Comparing density of states near the Fermi level, defect formation energy and maximum shift of a host atom among point defects in crystals that contain selenium

For 8 point defects in crystals that contain selenium, we collect here the density of states near the Fermi level, defect formation energy and maximum shift of a host atom as calculated with rev-vdW-DF2 using VASP.

| crystal | crystal structure | defect | DOS within 0.4 eV of the Fermi level (states/eV per atom) | defect formation energy (eV) | max. shift of a host atom (Å) |
|---|---|---|---|---|---|
| NbWMo2Se8 | Pmm2 | Mo vacancy (site 1 of 2), cell of 23 atoms | 0.620 | 5.07 | 0.049 |
| NbWSe4 | P-6m2 | Nb-on-W antisite, cell of 24 atoms | 0.590 | -0.98 | 0.030 |
| VMoSe2S2 | P-6m2 | V-on-Mo antisite, cell of 24 atoms | 0.543 | 0.14 | 0.049 |
| Zr2HfTaSe8 | P2/m | Se vacancy (next to 2 Hf and 1 Zr), cell of 23 atoms | 0.490 | 3.61 | 0.060 |
| Hf2TiSe6 | C2/m | Ti-on-Hf antisite, cell of 27 atoms | 0.274 | 0.65 | 0.076 |
| PtSeS | P-3m1 | Pt vacancy, cell of 23 atoms | 0.250 | 2.94 | 0.585 |
| Pt2TeSeS2 | P3m1 | Pt-on-Se antisite, cell of 24 atoms | 0.241 | 0.93 | 0.210 |
| Bi3Sb3Se4S2 | P3m1 | Sb-on-Se antisite (site 2 of 4), cell of 36 atoms | 0.208 | 1.11 | 0.122 |

Of all entries, the Mo vacancy in NbWMo2Se8 shows the highest density of states near the Fermi level, 0.620 states/eV per atom, and the Sb-on-Se antisite in Bi3Sb3Se4S2 the lowest, 0.208 states/eV per atom. The maximum shift of a host atom and the density of states near the Fermi level tend to run counter to each other, with a larger maximum shift of a host atom generally accompanied by a lower density of states near the Fermi level. Still, there are departures from the trend, such as the Pt vacancy in PtSeS and the Sb-on-Se antisite in Bi3Sb3Se4S2. Here the Pt vacancy in PtSeS has the larger maximum shift of a host atom, at 0.585 Å against 0.122 Å, while its density of states near the Fermi level is higher, at 0.250 states/eV per atom against 0.208 states/eV per atom. The mean density of states near the Fermi level is 0.310 states/eV per atom among the 4 crystals that contain sulfur and 0.493 states/eV per atom among the rest.

Here the defects carry no charge, and their energies assume that atoms are exchanged with the pure elements.